Overview of the change in volume per atom, maximum atomic spin moment and density of states near the Fermi level of point defects in crystals that contain iron

This table gives the change in volume per atom, maximum atomic spin moment and density of states near the Fermi level of 9 point defects in crystals that contain iron. All values were calculated with PBEsol using the unnamed plane-wave code.

```
crystal  crystal structure                      defect  change in volume (%)  max. spin moment of an atom (μB)  DOS within 0.4 eV of the Fermi level (states/eV per atom)
Fe2B                I4/mcm                       25% C                  -0.5                             1.763                                                      0.867
Fe2CoPd             P4/mmm  Ga-doped, cell of 32 atoms                   0.4                             2.804                                                      0.816
Fe3Ge2               P-6m2                    5.56% Al                   0.8                             2.022                                                      0.806
MnFe2Co               P4mm                    12.5% Ti                   1.0                             2.602                                                      0.902
FeCo             CsCl type                    12.5% Sc                   3.5                             2.601                                                      0.826
Fe3Re             P6_3/mmc                      25% Cd                   3.3                             1.445                                                      1.148
Fe2SiGe              P-6m2  Sn-doped, cell of 36 atoms                   2.1                             1.316                                                      0.784
FeNi                    C2                    8.33% Co                  -0.3                             2.584                                                      1.015
FeNi3           Cu3Au type  Ge-doped, cell of 32 atoms                   1.0                             2.898                                                      0.944
```

The density of states near the Fermi level and the maximum atomic spin moment do not appear to be related in any clear way here. A similar density of states near the Fermi level does not imply a similar maximum atomic spin moment, as Ga-doped Fe2CoPd and Fe3Ge2 with 5.56% Al show: their densities of states near the Fermi level are 0.816 states/eV per atom and 0.806 states/eV per atom, their maximum atomic spin moments 2.804 μB and 2.022 μB.